## Comparison of density of states near the Fermi level, electron mean free path at 300 K and electron–phonon coupling constant across crystals of three elements

Listed below are the density of states near the Fermi level, electron mean free path at 300 K and electron–phonon coupling constant of 17 crystals of three elements. None of the values is taken from experiment: each was calculated with PBEsol, with the unnamed code used for the runs.

```
crystal,DOS within 0.2 eV of the Fermi level (states/eV per atom),electron mean free path at 300 K (nm),electron–phonon coupling λ
TiNbMo2 (F-43m),1.0,5.1,0.57
LaRuC (P4/nmm),0.9,2.0,0.77
Ti2AlMo (Heusler),0.7,3.6,0.43
InPd6Sn (Fm-3m),0.6,8.2,0.28
NbNiGe (P6_3mc),0.6,4.1,0.32
HfTa3Si2 (Fmm2),0.6,4.6,0.42
TaNbN (P4/nmm),0.5,4.0,0.62
Ti2NiMo (Heusler),0.5,12.5,0.13
Ti2CN (Pnnm),0.4,2.7,0.89
NiCu2Sn (Amm2),0.4,10.2,0.27
Al3Co2Ru (P4/mmm),0.4,30.5,0.15
WMoC (I4_1md),0.4,5.9,0.46
TiAl5Co (P4/mmm),0.4,12.9,0.22
InNi3N (Pm-3m),0.4,8.7,0.32
TaMo3N4 (P-6m2),0.3,3.4,1.02
Mg3InC (Pm-3m),0.3,13.3,0.32
Ti3WC4 (I4/mmm),0.3,6.2,0.50
```

The electron mean free path at 300 K ranges from 2.0 nm for LaRuC to 30.5 nm for Al3Co2Ru. On the whole, a larger electron–phonon coupling constant is accompanied by a shorter electron mean free path at 300 K, though some exceptions occur. An exception to this is found in Ti3WC4 and NbNiGe. The electron–phonon coupling constant of Ti3WC4 is larger (0.50 against 0.32), yet its electron mean free path at 300 K is longer, at 6.2 nm compared with 4.1 nm.